Calculated band gaps for crystals of space group Imm2

We calculated the band gaps of 8 crystals of space group Imm2 with PBE, using Quantum ESPRESSO. The results are collected in the table. The column for mean atomic mass came from the formula alone, not from the calculations.

```
crystal        mean atomic mass (u)  band gap (eV)
In7Sb3As3P                    101.8           0.00
Cu2Te                          84.9           0.00
Zn7Te2Se2S3                    69.1           0.87
Ti2VW3N6                       65.2           0.00
Ga3In2P5                       59.4           0.89
AlGa2As2N                      55.0           0.00
Hf2Si4SnPbO16                  43.8           1.33
NbAlO4                         30.6           3.74
```

Crystals with a higher mean atomic mass mostly had a smaller band gap, though not in every case. Zn7Te2Se2S3 and AlGa2As2N went against the tendency. The mean atomic mass was higher for Zn7Te2Se2S3 (69.1 u) than for AlGa2As2N (55.0 u), while the band gap of Zn7Te2Se2S3 (0.87 eV) was larger than that of AlGa2As2N (0.00 eV). Band gaps from PBE tend to be smaller than measured band gaps. Some of these crystals exist only on paper, and calculations of this kind do not tell whether they can be made.